We calculate the work function and surface energy of 11 films with (100) faces with PBEsol in VASP, and the table below gives the results.

| crystal | crystal structure | film | work function (eV) | surface energy (J/m²) |
|---|---|---|---|---|
| P3N5(100) | Imm2 | 6.5 Å | 6.5 | 3.7 |
| TiCd(100) | P4/nmm | 7.2 Å | 3.8 | 1.6 |
| LaFeSi(100) | P4/nmm | 10.1 Å | 3.2 | 1.6 |
| Rh3Te2(100) | Cmcm | 5.5 Å | 4.9 | 1.1 |
| Al4CuAu(100) | I422 | 9.2 Å | 4.2 | 1.3 |
| Ca2ZnN2(100) | I4/mmm | 7.1 Å | 2.6 | 1.3 |
| NiGe(100) | Pnma | 13.3 Å | 4.7 | 2.0 |
| RuO2(100) | rutile | 4.5 Å | 5.4 | 1.7 |
| NiPdSiGe(100) | Pmn2_1 | 5.1 Å | 4.5 | 1.6 |
| Pd8Mo(100) | I4/mmm | 8.2 Å | 5.0 | 2.1 |
| NiB(100) | Cmcm | 7.2 Å | 5.1 | 2.7 |

As a tendency, the table pairs a larger work function with a higher surface energy. The tendency does not hold for Rh3Te2(100) and TiCd(100). Although Rh3Te2(100) has the larger work function of the two, 4.9 eV against 3.8 eV, its surface energy of 1.1 J/m² is lower than the 1.6 J/m² of TiCd(100).